### Computed surface energy, mean nearest-neighbour distance and density of states near the Fermi level for a set of films with (001) faces

We calculated the surface energy, mean nearest-neighbour distance and density of states near the Fermi level of 10 films with (001) faces with PBEsol in VASP. The results are collected in the table below.

```
crystal        crystal structure    film  surface energy (J/m²)  mean nearest-neighbour distance (Å)  DOS within 0.2 eV of the Fermi level (states/eV per atom)
InAs(001)              rock salt   8.5 Å                   0.47                               2.7914                                                      0.600
In(001)                   I4/mmm   4.5 Å                   0.58                               3.3043                                                      0.699
MgAg2(001)                  Cmcm   9.5 Å                   0.93                               2.8230                                                      0.313
Li2AgSn2(001)           I4_1/amd   5.0 Å                   0.96                               2.7012                                                      0.643
TiTa2C3(001)              I4/mmm  13.2 Å                   1.58                               2.1281                                                      0.324
Pd(001)                      fcc  17.4 Å                   1.90                               2.7285                                                      2.164
Pt4Ru(001)                  Immm  13.8 Å                   2.12                               2.6686                                                      1.126
HfNbN2(001)                 Pmmn  10.5 Å                   2.47                               2.1763                                                      0.382
Ti2Cu(001)                I4/mmm  21.2 Å                   2.77                               2.6606                                                      1.149
ZrB12(001)                 Fm-3m  11.1 Å                   3.98                               1.7452                                                      0.165
```

The mean nearest-neighbour distance and the surface energy tend to move in opposite directions: a larger mean nearest-neighbour distance usually goes with a lower surface energy. Pt4Ru(001) and TiTa2C3(001) do not follow this tendency. Pt4Ru(001) has the larger mean nearest-neighbour distance (2.6686 Å against 2.1281 Å), but its surface energy is higher (2.12 J/m² against 1.58 J/m²). The largest mean nearest-neighbour distance in the table belongs to In(001) (3.3043 Å), and the smallest to ZrB12(001) (1.7452 Å). Although Li2AgSn2(001) and Ti2Cu(001) are almost equal in mean nearest-neighbour distance (2.7012 Å, 2.6606 Å), they differ clearly in surface energy (0.96 J/m², 2.77 J/m²).